### Transverse speed of sound and volume per atom of crystals that contain oxygen

The table lists the transverse speed of sound and volume per atom of 11 crystals that contain oxygen, calculated with SevenNet-0 in SevenNet. No calculation is needed for the mean atomic mass, which the formula fixes.

```
crystal,structure,transverse speed of sound (km/s),volume per atom (Å³),mean atomic mass (u)
TiSiO4,Cmmm,5.73,9.3,23
TaNbAl2O8,Immm,4.17,10.6,38
Y2TiNiO6,P2_1/c,3.50,11.5,38
Na2ZnSnO4,C2/m,3.13,11.9,37
HfNbO4,Cmmm,2.89,12.6,56
MgHfTiO5,Amm2,3.30,12.6,41
Si3GeN4O2,P1,4.94,12.6,24
BaSrRu2O6,P4/mmm,2.79,13.0,52
HfTi2Pb3O9,Cmm2,2.16,13.8,69
Ba2CaNb4PbO12,I4/mmm,3.03,13.9,54
WMoO6,P2_1,2.90,14.5,47
```

Broadly, a higher mean atomic mass goes with a lower transverse speed of sound in this set. Compare TaNbAl2O8 and Na2ZnSnO4: TaNbAl2O8 has the higher mean atomic mass, 38 u against 37 u, yet its transverse speed of sound of 4.17 km/s is higher than the 3.13 km/s found for Na2ZnSnO4. Averaged over the 3 entries that contain hafnium, the transverse speed of sound is 2.78 km/s. For the rest it is 3.77 km/s.